## Table of volume per atom and elastic constant C44 for crystals of space group Fm-3m

The table below gives the volume per atom and elastic constant C44 of 10 crystals of space group Fm-3m, as calculated with MACE-MPA-0+D3(BJ) in MACE.

| crystal | volume per atom (Å³) | C44 (GPa) |
|---|---|---|
| BaSrTi2O6 | 12.46 | 121.66 |
| Ba2ZrPdO6 | 14.07 | 64.01 |
| TiCd2SiO6 | 10.27 | 111.11 |
| Sr2LuFeO6 | 12.98 | 62.19 |
| BaSrHf2O6 | 14.31 | 89.93 |
| Ba2ZrPbO6 | 15.63 | 62.99 |
| Ba2SnPbO6 | 15.22 | 62.69 |
| Ba2TaBiO6 | 16.22 | 34.93 |
| Sr2HfPbO6 | 14.62 | 63.78 |
| BaSrZr2O6 | 14.86 | 75.21 |

The elastic constant C44 and the volume per atom broadly run in opposite directions: the crystals with a higher elastic constant C44 mostly have a smaller volume per atom. Against this tendency, BaSrZr2O6 has a higher elastic constant C44 than Sr2LuFeO6 (75.21 GPa against 62.19 GPa) and still a larger volume per atom (14.86 Å³ against 12.98 Å³). When one element is exchanged for heavier members of the same group, as in BaSrTi2O6 12.46 Å³, BaSrZr2O6 14.86 Å³, BaSrHf2O6 14.31 Å³, the volume per atom does not rise or fall throughout.